### Maximum gap near the Fermi level, maximum shift of a host atom and outward shift of the neighbours calculated for barium vacancies

The 6 barium vacancies in the table below were treated with PBE in GPAW, and their calculated maximum gap near the Fermi level, maximum shift of a host atom and outward shift of the neighbours are listed.

| crystal | crystal structure | defect | max. gap near the Fermi level (eV) | max. shift of a host atom (Å) | mean outward shift of neighbours (Å) |
|---|---|---|---|---|---|
| BaS2 | C2/c | Ba vacancy, cell of 23 atoms | 1.4 | 0.157 | 0.052 |
| BaAg2SnSe4 | I222 | Ba vacancy, cell of 31 atoms | 0.3 | 0.346 | 0.068 |
| BaCl2 | fluorite | Ba vacancy, cell of 23 atoms | 5.4 | 0.091 | 0.091 |
| BaTe | rock salt | Ba vacancy, cell of 31 atoms | 1.7 | 0.097 | 0.097 |
| BaO | rock salt | Ba vacancy, cell of 31 atoms | 2.5 | 0.256 | 0.256 |
| BaClF | P4/nmm | Ba vacancy, cell of 23 atoms | 6.0 | 0.259 | 0.259 |

The Ba vacancy in BaClF shows the largest outward shift of the neighbours (0.259 Å) and the Ba vacancy in BaS2 the smallest (0.052 Å). A larger maximum gap near the Fermi level is, on the whole, accompanied by a larger outward shift of the neighbours. This tendency is not without exceptions. The Ba vacancy in BaS2 has a larger maximum gap near the Fermi level than the Ba vacancy in BaAg2SnSe4 (1.4 eV against 0.3 eV), yet its outward shift of the neighbours is smaller (0.052 Å against 0.068 Å).